The table below lists the band gap and mean nearest-neighbour distance of 9 crystals that contain cadmium, calculated with PBE in VASP 6.6.1. The column of mean atomic masses is derived from the formulas and is independent of the calculations.

```
crystal,structure,band gap (eV),mean nearest-neighbour distance (Å),mean atomic mass (u)
CdSnO2,R3m,0.000,2.20,65.8
Cd5Cu2,P6_3/mmc,0.000,2.70,98.4
BaCdSb2,I4/mmm,0.000,3.20,123.3
Zn11Cd,Pmm2,0.000,2.75,69.3
MgCd3,P-6m2,0.000,3.07,90.4
Cd5TeS4,I-4m2,0.431,2.61,81.8
Zn3Cd3Te2Se2S2,Pc,0.642,2.50,84.2
Mg9ZnCd2O12,C2/m,2.453,2.14,29.2
Mg3CdS4,P-43m,2.635,2.48,39.2
```

No crystal here exceeds BaCdSb2 in mean nearest-neighbour distance, and none falls below Mg9ZnCd2O12, whose value of 2.14 Å compares with 3.20 Å for BaCdSb2. On the whole, the mean atomic mass follows the mean nearest-neighbour distance. Where the mean nearest-neighbour distance is larger, the mean atomic mass is usually higher too. Compare Zn11Cd with Zn3Cd3Te2Se2S2. The former has the larger mean nearest-neighbour distance, 2.75 Å against 2.50 Å, but its mean atomic mass is lower, 69.3 u against 84.2 u. Although Zn3Cd3Te2Se2S2 and Mg3CdS4 are almost equal in mean nearest-neighbour distance (2.50 Å and 2.48 Å), they differ markedly in mean atomic mass (84.2 u and 39.2 u).